## Crystals of space group P-4m2: calculated net spin moments per atom

The table below collects the calculated net spin moments per atom of 6 crystals of space group P-4m2, obtained with LAK in VASP 6.6.1. All structures had first been relaxed with PBEsol. The mean atomic mass is given by the chemical formula alone and was not calculated.

| crystal | net moment per atom (μB) | mean atomic mass (u) |
|---|---|---|
| Fe2Co3Ni3 | 1.628 | 58.07 |
| Fe2Co3Pt3 | 1.627 | 109.22 |
| Fe2Co3Pd3 | 1.575 | 75.97 |
| HfVO4 | 0.167 | 48.90 |
| TiTaO4 | 0.165 | 48.80 |
| CdCoO2 | 0.000 | 50.84 |

At the top of the range in net spin moment per atom stands Fe2Co3Ni3 with 1.628 μB, while CdCoO2, with 0.000 μB, sits at the bottom. Crystals with a higher mean atomic mass mostly have a larger net spin moment per atom as well. Against this tendency, Fe2Co3Pt3 has a higher mean atomic mass than Fe2Co3Ni3 (109.22 u against 58.07 u) but a smaller net spin moment per atom (1.627 μB against 1.628 μB).